For each of 14 silicon-doped crystals, change in volume per atom and substitution energy are given. These were obtained with PBE, run in Quantum ESPRESSO.

```
crystal    crystal structure                                                             defect  change in volume (%)  substitution energy (eV)
HfGeO4                  Cmmm                                         Si-doped, cell of 24 atoms                -2.060                      -2.4
ScNiSb          half-Heusler                                         Si-doped, cell of 24 atoms                -1.703                       0.7
Al2Pt           antifluorite                                         Si-doped, cell of 24 atoms                -0.665                       0.5
TiPdGe                 P-62m                                         Si-doped, cell of 27 atoms                -0.515                      -0.4
AlPtMo6                 Pm-3                                         Si-doped, cell of 32 atoms                -0.434                      -0.3
AlInCu2O4              P-3m1                                         Si-doped, cell of 32 atoms                -0.152                       3.0
LaGaO3                  R-3c                                         Si-doped, cell of 30 atoms                -0.038                      -0.1
GaB2P3                 I-4m2                                         Si-doped, cell of 30 atoms                 0.124                       1.0
Ga2O3                   R-3c                                         Si-doped, cell of 40 atoms                 0.268                      -0.3
NbP                     Imm2  Si-doped, −3% biaxial strain in the (100) plane, cell of 36 atoms                 0.295                       1.6
Ti3AlC2             P6_3/mmc                                         Si-doped, cell of 48 atoms                 2.270                       3.5
AlB2P3                  P3m1                                         Si-doped, cell of 24 atoms                 3.653                       0.7
Ca2HN                  P-3m1                                         Si-doped, cell of 36 atoms                 6.133                       4.4
Sc2InN3                P-3m1                                         Si-doped, cell of 24 atoms                 6.752                       5.4
```

A larger change in volume per atom mostly goes with a higher substitution energy here. Compare Si-doped Ga2O3 (change in volume per atom 0.268 %, substitution energy -0.3 eV) with Si-doped ScNiSb (change in volume per atom -1.703 %, substitution energy 0.7 eV). Si-doped Ga2O3 has the larger change in volume per atom, yet the lower substitution energy. The largest change in volume per atom is found for Si-doped Sc2InN3 (6.752 %), the smallest for Si-doped HfGeO4 (-2.060 %). The defects carry no charge. Atoms are exchanged with the pure elements in the energies given.